## The band gap, volume per atom and static permittivity of crystals that contain oxygen

This table collects 14 crystals that contain oxygen together with their band gap, volume per atom and static permittivity. The values come from calculations with SG4, run in VASP 6.6.1.

| crystal | structure | band gap (eV) | volume per atom (Å³) | static relative permittivity |
|---|---|---|---|---|
| BaZrO3 | cubic perovskite | 3.2 | 14.6 | 71 |
| LaAlO3 | R-3c | 3.9 | 10.7 | 27 |
| TiZnO3 | R-3 | 3.0 | 10.3 | 25 |
| SrSiO3 | cubic perovskite | 2.9 | 9.8 | 19 |
| Ca2MgO3 | P-3m1 | 3.9 | 12.2 | 15 |
| SrBiAsO6 | P312 | 1.7 | 14.3 | 12 |
| SrBi2O6 | P-31m | 1.3 | 16.1 | 12 |
| Ba2Cu2O3 | C2/m | 1.8 | 20.5 | 11 |
| AlAgO2 | R-3m | 1.5 | 10.9 | 11 |
| SrAs2O6 | P-31m | 3.6 | 12.6 | 10 |
| Mg2AlGa3O8 | R-3m | 3.5 | 10.2 | 10 |
| Al3InO4 | Amm2 | 2.1 | 14.0 | 10 |
| Mg2Al3GaO8 | R-3m | 4.4 | 9.7 | 9 |
| GeO2 | P3_121 | 3.4 | 13.8 | 6 |

If you compare the static permittivity with the band gap, no clear pattern shows up in this table. The highest static permittivity belongs to BaZrO3 (71), and the lowest to GeO2 (6).

A word of caution: whether all of these crystals can be made is not something these calculations can show. Some of them are only on paper.